Calculations with PBEsol in ABINIT 10.8.3 supplied the band gap and lattice parameter a for the 11 crystals of space group P3m1 that contain nitrogen listed here. Unlike the other columns, the mean atomic mass was not calculated but derived from each formula.

| crystal | band gap (eV) | a (Å) | mean atomic mass (u) |
|---|---|---|---|
| ScAl5N6 | 3.0 | 3.167 | 21.99 |
| In3P2N | 0.0 | 3.944 | 70.07 |
| Ga2PN | 0.0 | 3.504 | 46.11 |
| ScCuNF | 0.8 | 3.451 | 35.38 |
| CuBiNF | 0.5 | 3.366 | 76.38 |
| AlB3N4 | 3.3 | 2.691 | 14.43 |
| Ga2SbN | 0.0 | 3.593 | 68.80 |
| Ga2AsN | 0.0 | 3.571 | 57.09 |
| MgSiN2 | 1.5 | 3.083 | 20.10 |
| GaIn2N3 | 0.0 | 3.413 | 56.90 |
| Nb2CN | 0.0 | 3.257 | 52.96 |

Broadly speaking, band gap and lattice parameter a move in opposite directions in this table. The tendency does not hold everywhere. For ScCuNF, the band gap is 0.8 eV, above the 0.0 eV of Nb2CN, but the lattice parameter a of ScCuNF, 3.451 Å, is larger than that of Nb2CN, 3.257 Å. Among these crystals, In3P2N has the largest lattice parameter a, at 3.944 Å, and AlB3N4 the smallest, at 2.691 Å.